### Crystals of space group Cm that contain nitrogen: Poisson's ratio, heat capacity at 300 K and mean nearest-neighbour distance

We calculated the Poisson's ratio, heat capacity at 300 K and mean nearest-neighbour distance of 6 crystals of space group Cm that contain nitrogen. The method was r2SCAN, and the program was VASP 6.6.1.

```
crystal  Poisson's ratio  isobaric heat capacity at 300 K (J/(K·mol of atoms))  mean nearest-neighbour distance (Å)
GaIn3N4           0.3092                                                 19.15                                2.043
GaInN2            0.2932                                                 18.70                                2.004
Ga3InN4           0.2791                                                 18.19                                1.971
Ga3AlN4           0.2589                                                 16.92                                1.919
GaAlN2            0.2528                                                 16.26                                1.902
GaAl3N4           0.2463                                                 15.58                                1.893
```

The Poisson's ratio of GaIn3N4 is the highest in this set, at 0.3092. At the other end, GaAl3N4 has a Poisson's ratio of 0.2463. Sorting the crystals by heat capacity at 300 K gives exactly the same order as sorting them by Poisson's ratio. The mean Poisson's ratio is 0.2527 for the 3 crystals that contain aluminium. It is 0.2938 for all other crystals listed.